# Table: defect formation energy, outward shift of the neighbours and maximum shift of a host atom of point defects in crystals that contain sulfur

Calculated defect formation energy, outward shift of the neighbours and maximum shift of a host atom for 8 point defects in crystals that contain sulfur are tabulated here. Method: PBE, program: VASP 6.6.1.

```
crystal     crystal structure                                                                                              defect  defect formation energy (eV)  mean outward shift of neighbours (Å)  max. shift of a host atom (Å)
LiPS3                    C2/m                                                                  S-on-Li antisite, cell of 30 atoms                           4.2                                  0.02                            0.4
Hg3Te2S                  P3m1                                                                  Hg-on-S antisite, cell of 24 atoms                           0.8                                  0.28                            0.6
ZnS                    P6_3mc                                                          Zn vacancy (site 2 of 2), cell of 31 atoms                           4.0                                 -0.03                            0.1
ReTeS                   F-43m                                                                        Re vacancy, cell of 23 atoms                           2.2                                 -0.11                            0.2
Mg3ZnS4                 Pm-3m                                                          S vacancy (next to 6 Mg), cell of 31 atoms                           3.6                                  0.02                            0.0
Cd6TeSe2S3               P3m1                                                    Se-on-S antisite (site 2 of 3), cell of 36 atoms                           0.0                                  0.09                            0.1
ZnBeS2                   P3m1  Be-on-S antisite (next to 3 Be and 1 Zn), −3% biaxial strain in the (0001) plane, cell of 36 atoms                           6.7                                  0.11                            0.2
MgZn2SeS2                P3m1                       Se-on-Mg antisite, +1.5% biaxial strain in the (0001) plane, cell of 24 atoms                           4.5                                  0.13                            0.2
```

The defect formation energy is highest for the Be-on-S antisite in ZnBeS2 and lowest for the Se-on-S antisite in Cd6TeSe2S3, at 6.7 eV and 0.0 eV. Knowing the maximum shift of a host atom of a crystal here says little about its defect formation energy. Crystals that contain tellurium, 3 in all, show a mean defect formation energy of 1.0 eV. For the others the mean is 4.6 eV. All defects are taken as neutral. Energies refer to exchange of atoms with the pure elements.